The table below lists the density, minimum direct gap, volume per atom and effective electron mass of 9 crystals that contain magnesium, as I calculated them with vdW-DF-cx in SIESTA.

```
crystal,density (g/cm³),minimum direct gap (eV),volume per atom (Å³),electron mass (mₑ)
Mg3Zn2O5 (R-3m),4.85,2.85,9.720,0.286
MgCdGeSnO6 (R3),6.20,1.27,11.363,0.214
Mg2Zn3O5 (I-4m2),4.45,1.51,12.122,0.241
MgGeN2 (Pna2_1),4.27,2.55,12.151,0.231
MgZn3S4 (P3m1),3.47,2.34,20.875,0.178
MgHgS2 (R3m),4.88,0.84,24.603,0.107
Mg2Cd3Hg3Se8 (P222),5.87,0.51,28.622,0.057
Mg2PI (R3m),2.81,1.15,30.524,0.188
Mg2GaCuTe4 (I-42m),4.68,0.89,30.721,0.120
```

The effective electron mass of Mg3Zn2O5, 0.286 mₑ, is the largest in the table, and that of Mg2Cd3Hg3Se8, 0.057 mₑ, is the smallest. Crystals with a larger minimum direct gap mostly have a larger effective electron mass as well. One deviation concerns MgZn3S4 and MgCdGeSnO6: with 2.34 eV against 1.27 eV, MgZn3S4 has the larger minimum direct gap, yet its effective electron mass, 0.178 mₑ, is smaller than the 0.214 mₑ of MgCdGeSnO6. Separating out the 3 crystals that contain oxygen gives a mean effective electron mass of 0.247 mₑ for them and 0.147 mₑ for the rest.